# Calculated change in volume per atom and distance to the site's neighbours of point defects in crystals that contain oxygen

We calculated the change in volume per atom and distance to the site's neighbours for 9 point defects in crystals that contain oxygen using SevenNet-0 in SevenNet, and the results are gathered in the table.

| crystal | crystal structure | defect | change in volume (%) | mean distance to neighbours (Å) |
|---|---|---|---|---|
| Bi2SeO2 | I4/mmm | I-doped, cell of 25 atoms | 1.4 | 3.6119 |
| La2O3 | P-3m1 | F-doped, +1.5% biaxial strain in the (0001) plane, cell of 30 atoms | 0.4 | 2.8436 |
| Ca3PbO | Pm-3m | F-doped, cell of 35 atoms | 1.6 | 2.5955 |
| BaZr2PbO6 | Pmm2 | 8.33% F | 0.7 | 2.2287 |
| LaCuO2 | R-3m | Se-doped, cell of 32 atoms | 4.0 | 2.1656 |
| GaInO3 | P6_3/mmc | 25% Ge | -1.5 | 2.1402 |
| Ta2O5 | Pmmn | 25% V | -2.9 | 1.9521 |
| ScPO4 | I4_1/amd | Ge-doped, cell of 36 atoms | 2.3 | 1.7503 |
| Ba2SiO4 | Pnma | N-doped, cell of 28 atoms | 0.8 | 1.7417 |

The distance to the site's neighbours spans a range from 1.7417 Å for N-doped Ba2SiO4 up to 3.6119 Å for I-doped Bi2SeO2, which mark the smallest and largest values in the set. Knowing the distance to the site's neighbours of a crystal here tells you little about its change in volume per atom, because the two do not track each other in any clear way. A similar distance to the site's neighbours does not guarantee a similar change in volume per atom. Compare Se-doped LaCuO2 (2.1656 Å, 4.0 %) with GaInO3 with 25% Ge (2.1402 Å, -1.5 %).